Computed Young's modulus, density and elastic constant C13 across crystals that contain germanium

We calculate Young's modulus, density and elastic constant C13 for 10 crystals that contain germanium with PET-OMat-S, using UPET 0.3.1, and list them below.

| crystal | structure | Young's modulus (GPa) | density (g/cm³) | C13 (GPa) |
|---|---|---|---|---|
| GePbTeS | R3m | 41.3 | 6.48 | 20 |
| Si2Ge3Sn5 | R3m | 63.1 | 4.91 | 26 |
| Sc2GeTe | I-42d | 14.2 | 3.71 | 41 |
| Al2Ga2PdGe | R3m | 53.1 | 5.45 | 48 |
| Mo3GeSnC3 | P3m1 | 77.4 | 6.80 | 51 |
| ZrFe6Ge4 | R-3m | 157.3 | 7.98 | 66 |
| La2Zn3Ni4Ge3 | P6/mmm | 112.5 | 7.67 | 72 |
| Mg2GeSnO6 | R3 | 205.2 | 5.20 | 72 |
| TaNbGe | I4/mmm | 92.9 | 10.92 | 116 |
| Pt6Si2Ge | P-6 | 108.0 | 15.78 | 157 |

As a rule, where the density is higher, the elastic constant C13 is higher too. Compare Mo3GeSnC3 with Mg2GeSnO6: the density of Mo3GeSnC3 is higher at 6.80 g/cm³ (against 5.20 g/cm³), but its elastic constant C13 of 51 GPa is lower than the 72 GPa of Mg2GeSnO6. GePbTeS and Sc2GeTe likewise go against the tendency. The density of GePbTeS is higher (6.48 g/cm³ against 3.71 g/cm³), while its elastic constant C13 is lower (20 GPa against 41 GPa for Sc2GeTe). The density is highest for Pt6Si2Ge, at 15.78 g/cm³, and lowest for Sc2GeTe, at 3.71 g/cm³.